**Results for crystals of four elements: Young's modulus and minimum optical phonon frequency**

The table lists 11 crystals of four elements with their Young's modulus and minimum optical phonon frequency. All values were calculated with r2SCAN in GPAW.

```
crystal      structure  Young's modulus (GPa)  min. optical phonon at Γ (cm⁻¹)
Na2CdSiS4        I-42m                     25                            62.58
AlGa2SbAs2        P3m1                    103                            50.68
CsKMgSe2         P-4m2                     23                            51.84
Al3Ga3As5P        P3m1                    118                            42.12
Li2Ga2TeSe3         C2                     46                            66.85
AlCd2CuTe4       I-42m                     51                            46.22
AlCd2AgTe4       I-42m                     42                            32.57
SrScGeH          P-6m2                     79                            94.63
Ga2InSb2As       I-4m2                     79                            42.99
GaIn2Sb2As        Imm2                     70                            46.99
Mg2AlAgSe4       I-42m                     48                            45.57
```

The highest minimum optical phonon frequency belongs to SrScGeH, at 94.63 cm⁻¹. The lowest belongs to AlCd2AgTe4, at 32.57 cm⁻¹. The minimum optical phonon frequency does not follow the Young's modulus in any clear way here. The mean minimum optical phonon frequency is 43.43 cm⁻¹ for the 5 crystals that contain aluminium, and 60.98 cm⁻¹ for the others.